## Crystals that contain gallium: calculated volume per atom and effective hole mass

Below, 13 crystals that contain gallium are listed together with their volume per atom and effective hole mass, which were obtained from PBEsol calculations in VASP.

```
crystal             volume per atom (Å³)  hole mass (mₑ)
AlGa3O6 (Cm)                       10.34             4.0
Ga5In3P8 (Pm)                      21.95             0.2
Al2GaAs3 (I-4m2)                   22.86             0.2
Al3Ga2InAs3P3 (P1)                 22.34             0.2
Al2GaIn5P8 (Fmm2)                  23.34             0.2
Ga2In2AsP3 (Pmm2)                  23.28             0.1
AlGa2N3 (C2/c)                      9.05             0.6
AlGa3In2N6 (P31m)                  12.47             0.4
Ga4InN5 (Immm)                     10.09             0.6
AlGa5As2P4 (Cm)                    20.96             0.2
Ga7As3P4 (R3)                      21.13             0.2
AlGa7N8 (Cm)                       11.25             0.5
Al3Ga3AsP5 (Cm)                    20.69             0.3
```

The volume per atom ranges from 9.05 Å³ for AlGa2N3 to 23.34 Å³ for Al2GaIn5P8. A tendency is seen for the effective hole mass to fall as the volume per atom rises: a larger volume per atom mostly goes with a smaller effective hole mass. One exception is given by AlGa3O6, whose volume per atom (10.34 Å³) is larger than that of AlGa2N3 (9.05 Å³) while its effective hole mass (4.0 mₑ) is larger than that of AlGa2N3 (0.6 mₑ). The 4 crystals that contain nitrogen have a mean volume per atom of 10.71 Å³. For the others, the mean is 20.77 Å³.